Calculations with HSE06 in the unnamed plane-wave code give the density and volume per atom listed below for 6 crystals of two elements. The mean atomic masses are obtained from the formulas, not from the calculations.

| crystal | density (g/cm³) | volume per atom (Å³) | mean atomic mass (u) |
|---|---|---|---|
| IrRu (P-3m1) | 17.9 | 13.6 | 147 |
| BaPb5 (P6/mmm) | 9.8 | 33.2 | 196 |
| GeO2 (rutile) | 6.2 | 9.3 | 35 |
| ZrO2 (P4_2/nmc) | 6.1 | 11.2 | 41 |
| MoO3 (Pnma) | 4.6 | 13.0 | 36 |
| AlP (P6_3/mmc) | 2.5 | 19.6 | 29 |

The density ranges from 2.5 g/cm³ for AlP to 17.9 g/cm³ for IrRu. The density broadly follows the mean atomic mass: where the mean atomic mass is higher, the density is mostly higher too.

The tendency does not hold for every pair. For BaPb5, the mean atomic mass is higher than for IrRu (196 u and 147 u), but the density is lower (9.8 g/cm³ and 17.9 g/cm³). BaPb5 is less dense than IrRu despite its heavier atoms. Since density is the mean atomic mass over the volume per atom, this follows from the larger volume per atom of BaPb5, 33.2 Å³ against 13.6 Å³.